**Density and volume per atom of crystals that contain beryllium**

Values of density and volume per atom for 10 crystals that contain beryllium follow. They were calculated with PBE in VASP. The mean atomic mass is not calculated but follows from the formula.

```
crystal	structure	density (g/cm³)	volume per atom (Å³)	mean atomic mass (u)
BeSe2	I4/mmm	4.93	18.7	55.65
Zn2BeS2O	P6/mmm	4.51	13.5	36.65
Li4NbBeP3	P-43m	2.30	17.8	24.73
Be3Te2O	P6/mmm	4.11	20.1	49.71
BeSnAs4	F-43m	5.64	21.0	71.24
Mg3BeS	P-31m	1.96	19.4	22.80
Be4Te	Im-3m	3.16	17.2	32.73
Be3CdSe4	I4mm	4.07	23.2	56.92
BeCdTe4	F-43m	5.72	30.6	105.30
BeSe2	Pa-3	5.29	17.5	55.65
```

- The density is highest for BeCdTe4 (5.72 g/cm³) and lowest for Mg3BeS (1.96 g/cm³).
- Crystals with a higher mean atomic mass mostly have a higher density.
- Compared with Zn2BeS2O, Be3CdSe4 has the higher mean atomic mass (56.92 u against 36.65 u), yet its density of 4.07 g/cm³ is lower than the 4.51 g/cm³ of Zn2BeS2O.
- Despite heavier atoms, Be3CdSe4 is less dense than Zn2BeS2O. Each atom of Be3CdSe4 takes up 23.2 Å³, each of Zn2BeS2O 13.5 Å³, and this explains the difference.